**Computed shear modulus, transverse speed of sound, mean nearest-neighbour distance and band gap of crystals that contain tin**

This data set lists the shear modulus, transverse speed of sound, mean nearest-neighbour distance and band gap of 10 crystals that contain tin, all calculated with r2SCAN+rVV10 in VASP.

| crystal | structure | shear modulus (GPa) | transverse speed of sound (km/s) | mean nearest-neighbour distance (Å) | band gap (eV) |
|---|---|---|---|---|---|
| SnS | NiAs type | 23 | 2.11 | 2.9129 | 0.000 |
| SnS | rock salt | 34 | 2.56 | 2.8902 | 0.000 |
| SnS | Pnma | 21 | 2.05 | 2.6334 | 0.988 |
| SiGeSn2 | P-4m2 | 39 | 2.78 | 2.6165 | 0.288 |
| SnS2 | Fd-3m | 32 | 2.69 | 2.5692 | 1.446 |
| Si7Sn | I-42m | 60 | 4.46 | 2.3783 | 0.600 |
| GeSnN2 | R-3m | 79 | 3.34 | 2.2921 | 0.000 |
| SnO2 | Pa-3 | 120 | 3.99 | 2.0824 | 1.610 |
| ZrSn3O8 | R-3 | 116 | 4.04 | 2.0696 | 2.960 |
| ZrSnO4 | P2_1/c | 107 | 4.02 | 2.0672 | 3.631 |

The shear modulus and the transverse speed of sound tend to go together in this table: a higher shear modulus usually comes with a higher transverse speed of sound. SnO2 and Si7Sn go against this tendency. The shear modulus of SnO2 (120 GPa) is higher than that of Si7Sn (60 GPa), yet its transverse speed of sound (3.99 km/s) is lower than the transverse speed of sound of Si7Sn (4.46 km/s). The mean transverse speed of sound is 2.35 km/s for the 4 crystals that contain sulfur and 3.77 km/s for all the others.